Results for films with (111) faces: density of states near the Fermi level, net spin moment per atom and work function

The table lists density of states near the Fermi level, net spin moment per atom and work function for 16 films with (111) faces. We compute all values with PBEsol in VASP. The structures come from an earlier relaxation with PBE, a different method from the one used here.

| crystal | crystal structure | film | DOS within 0.2 eV of the Fermi level (states/eV per atom) | net moment per atom (μB) | work function (eV) |
|---|---|---|---|---|---|
| Zr2Ir3Ru3(111) | – | 9 Å, Ru at the surface | 1.225 | 0.000 | 4.544 |
| MnPt3(111) | Cu3Au type | 11.3 Å | 0.925 | 1.131 | 5.298 |
| Ni3Pt(111) | – | 8 Å, Pt at the surface | 1.751 | 0.641 | 5.310 |
| Ta9Fe2(111) | – | 10 Å, Fe at the surface | 1.447 | 0.249 | 4.298 |
| Fe3Ge(111) | Cu3Au type | 10.5 Å | 0.643 | 1.671 | 4.711 |
| Ni6PtGe(111) | – | 8 Å, Ge at the surface | 1.585 | 0.350 | 5.008 |
| Nb2Co3Ir3(111) | – | 9 Å, Co at the surface | 1.130 | 0.433 | 4.587 |
| Co(111) | fcc | 12.2 Å | 1.000 | 1.675 | 5.122 |
| MnBe3B2(111) | – | 11 Å, Mn at the surface | 0.549 | 0.495 | 3.888 |
| Co2WSi3(111) | – | 12 Å, W at the surface | 0.513 | 0.057 | 4.353 |
| VPt3(111) | Cu3Au type | 13.6 Å | 1.200 | 0.251 | 5.361 |
| Fe3Pt(111) | Cu3Au type | 8.6 Å | 1.219 | 2.208 | 4.919 |
| Fe3Pd(111) | Cu3Au type | 8.6 Å | 1.229 | 2.197 | 4.771 |
| TiBe3B2(111) | – | 11 Å, Ti at the surface | 0.407 | 0.143 | 3.892 |
| Fe(111) | bcc | 4.9 Å | 1.062 | 2.710 | 3.987 |
| Ti3Ag(111) | Cu3Au type | 4.7 Å | 1.639 | 0.332 | 4.209 |

Comparing the net spin moment per atom with the work function across the table reveals no clear pattern. Fe(111) has the largest net spin moment per atom in the table, at 2.710 μB, and Zr2Ir3Ru3(111) the smallest, at 0.000 μB. Among these crystals, 5 contain iron. Their net spin moment per atom averages 1.807 μB, while the rest average 0.501 μB.